**Surface energy, ionisation energy and electron affinity for a set of films that contain carbon**

The following table summarises the surface energy, ionisation energy and electron affinity obtained so far for 10 films that contain carbon. Every value comes from a calculation with PBEsol, run in VASP.

| crystal | crystal structure | film | surface energy (J/m²) | ionisation energy (eV) | electron affinity (eV) |
|---|---|---|---|---|---|
| Rb4PdPtC4(010) | C2/m | 5.3 Å | 0.24 | 1.4 | 0.6 |
| Y2H2C(11-20) | P-3m1 | 7.3 Å | 1.56 | 2.4 | 2.4 |
| TiC(110) | zinc blende | 11.6 Å | 2.06 | 3.5 | 3.4 |
| ZrHfC2(10-10) | R-3m | 3.8 Å | 3.02 | 3.6 | 3.2 |
| SiPbC2(11-20) | R3m | 6.8 Å | 0.52 | 3.8 | 3.7 |
| TiSiC2(11-20) | R3m | 4.8 Å | 2.28 | 4.2 | 4.1 |
| CdSiTeC(11-20) | P3m1 | 7.7 Å | 0.37 | 4.7 | 4.3 |
| Si5Ge2C3(100) | C2 | 15.3 Å | 1.80 | 4.7 | 4.3 |
| Al6SeC3S2(10-10) | P31m | 15.5 Å | 1.13 | 4.7 | 3.3 |
| BC2N(110) | P222_1 | 12.8 Å | 3.41 | 5.5 | 5.3 |

As the electron affinity becomes larger, the ionisation energy generally becomes higher as well, though a few crystals may depart from this pattern. Against this trend, SiPbC2(11-20) combines a larger electron affinity than Al6SeC3S2(10-10) (3.7 eV versus 3.3 eV) with an ionisation energy that is lower (3.8 eV versus 4.7 eV). The largest electron affinity in the table belongs to BC2N(110) (5.3 eV), and the smallest to Rb4PdPtC4(010) (0.6 eV).